## Crystals that contain hafnium and their calculated effective hole mass and minimum direct gap

The following table summarises the effective hole mass and minimum direct gap obtained so far for 8 crystals that contain hafnium. Every value comes from a calculation with WC, run in GPAW. Before these calculations, the crystal structures had been relaxed with PBE.

| crystal | hole mass (mₑ) | minimum direct gap (eV) |
|---|---|---|
| HfSiC2 (P6_3mc) | 0.4 | 1.022 |
| HfAl2SnO6 (P4/mmm) | 0.4 | 2.175 |
| HfTiPb2O6 (P4mm) | 0.5 | 2.047 |
| Ca2ZrHfO6 (R3m) | 1.5 | 3.638 |
| HfSi2GeO8 (P2/m) | 1.6 | 1.839 |
| HfAl2GeO6 (P4/mmm) | 2.2 | 2.407 |
| BaHfAl2O6 (P4/mmm) | 2.2 | 2.435 |
| MgHfO3 (C2/m) | 2.9 | 3.810 |

There is a general tendency for the minimum direct gap to be larger where the effective hole mass is larger, even if not every crystal follows it. The comparison between HfSi2GeO8 and HfAl2SnO6 runs the other way. Although the effective hole mass of HfSi2GeO8 is larger, at 1.6 mₑ against 0.4 mₑ, its minimum direct gap is smaller, at 1.839 eV against 2.175 eV.